## Record of density of states near the Fermi level and defect formation energy for point defects in crystals that contain germanium

Calculated values of density of states near the Fermi level and defect formation energy for 7 point defects in crystals that contain germanium are given below. All runs used PBEsol in the unnamed code.

| crystal | crystal structure | defect | DOS within 0.4 eV of the Fermi level (states/eV per atom) | defect formation energy (eV) |
|---|---|---|---|---|
| RhGe | Pnma | Rh-on-Ge antisite, cell of 32 atoms | 0.5 | 4.234 |
| Zr2TaGe2 | P4/mbm | Zr vacancy, cell of 39 atoms | 0.5 | 4.187 |
| Ge | R-3 | Ge interstitial, cell of 33 atoms | 0.3 | 2.141 |
| Ta2SiGe | Pmm2 | Ta-on-Ge antisite, cell of 32 atoms | 0.4 | 0.822 |
| SiGe2Pb | P3m1 | Pb-on-Ge antisite (next to 3 Ge and 1 Si), cell of 36 atoms | 0.2 | 0.571 |
| Si5Ge5SnC | Pm | Cu interstitial, cell of 25 atoms | 0.1 | 0.169 |
| GeSb2Se4 | R-3m | Ge-on-Se antisite (next to 3 Ge and 3 Se), cell of 28 atoms | 0.4 | 0.125 |

Crystals with a higher density of states near the Fermi level mostly had a higher defect formation energy as well. Against this tendency, the defect formation energy of the Ge-on-Se antisite in GeSb2Se4 (0.125 eV) was lower than that of the Pb-on-Ge antisite in SiGe2Pb (0.571 eV), even though the Ge-on-Se antisite in GeSb2Se4 had the higher density of states near the Fermi level (0.4 states/eV per atom against 0.2 states/eV per atom). For the 3 crystals that contain silicon, the mean defect formation energy came to 0.521 eV. For the remaining crystals it came to 2.672 eV. Energies of the neutral defects were referenced to the pure elements, with which atoms were exchanged.